For this report I calculated the distance to the site's neighbours and change in volume per atom of 20 point defects in crystals that contain ruthenium, using PBE in GPAW, and the results are gathered in the table below.

```
crystal	crystal structure	defect	mean distance to neighbours (Å)	change in volume (%)
Al4CuRu	R-3m	25% Zn	2.6161	1.112
CoNiRuGe6	P3m1	In-doped, cell of 36 atoms	2.8666	0.602
AlRu	P4/mmm	25% Ga, +3% biaxial strain in the (001) plane	2.7996	0.198
TiRuSi	Pnma	25% Al	2.6650	1.793
LiGa4Ru	P4/mmm	Zn-doped, cell of 24 atoms	2.6474	0.910
NiRu2	P-3m1	25% Co	2.5824	-3.428
Ir3RuO8	Cmmm	12.5% F	2.1072	2.333
BaCuRuAs2	I-4m2	La-doped, cell of 25 atoms	3.3616	-2.652
LiGa2Ru	Heusler	Zn-doped, cell of 32 atoms	2.7373	0.599
Zr4Pt3RuSi4	Pm	Bi-doped, cell of 24 atoms	2.8611	3.660
Ru4Si3Ge	R3	25% Mn	2.6950	-2.741
TaAlRu2	P4/mmm	12.5% Ge	2.6446	-0.021
AgIrRu2	Pmmm	25% Pd	2.7858	0.986
Ni2RuSi6	P-3m1	25% Fe	2.3394	-0.501
RuSi	P2_13	6.25% Re	2.7218	0.347
Ru2O3	C2/c	16.7% F	2.2242	4.092
NiRuSi2	Pmn2_1	12.5% Al	2.5279	0.985
PdRuSi2	Pmn2_1	25% Zn	2.5928	1.752
CuRu3	P-6m2	25% Ag	2.7391	2.223
RuAs2	Pnnm	Mn-doped, cell of 24 atoms	2.4478	-0.706
```

I could not find a clear connection between the distance to the site's neighbours and the change in volume per atom in these results. With nearly equal distance to the site's neighbours, 2.6161 Å for Al4CuRu with 25% Zn and 2.5824 Å for NiRu2 with 25% Co, the two crystals still have a clearly different change in volume per atom, 1.112 % and -3.428 %. Ru2O3 with 16.7% F comes out with the largest change in volume per atom in the table, 4.092 %, whilst NiRu2 with 25% Co has the smallest change in volume per atom, -3.428 %.